The following table contains 8 crystals that contain ruthenium. For each, the mean nearest-neighbour distance and density were computed with PBE in VASP 6.6.1.

```
crystal             mean nearest-neighbour distance (Å)  density (g/cm³)
CaTiRu2O6 (R32)                                   1.982              5.8
RuB2 (Fddd)                                       2.026              7.6
FeRuSb4 (P2_12_12)                                2.598              8.5
Nb2RuC (P6_3/mmc)                                 2.330              8.9
FeRu (Cmmm)                                       2.552              9.9
RuMo (P-3m1)                                      2.682             11.0
NiRu11 (P-6m2)                                    2.634             11.9
Sr2TiRuO6 (P4/mbm)                                2.102              5.7
```

In general, the density is higher where the mean nearest-neighbour distance is larger, with some exceptions. The tendency does not hold for FeRuSb4 and Nb2RuC: with 2.598 Å the mean nearest-neighbour distance of FeRuSb4 is larger than the 2.330 Å of Nb2RuC, while the density of FeRuSb4, 8.5 g/cm³, is lower than that of Nb2RuC, 8.9 g/cm³.